**Sheets that contain bismuth: effective hole mass and minimum direct gap**

For 7 sheets that contain bismuth I computed the effective hole mass and minimum direct gap using PBEsol as implemented in SIESTA. The values are collected below.

```
crystal      hole mass (mₑ)  minimum direct gap (eV)
SnBiSbTe4               0.4                    0.850
Bi2Te3                  0.8                    1.332
YTa2BiS4O4              0.4                    1.703
ScTa2BiS4O4             0.5                    1.811
Ta2BiSbS4O4             0.3                    2.158
Ta2BiAsS4O4             0.3                    2.226
Ta2BiPS4O4              2.6                    2.453
```

As far as I can tell, the effective hole mass and the minimum direct gap vary independently in this table.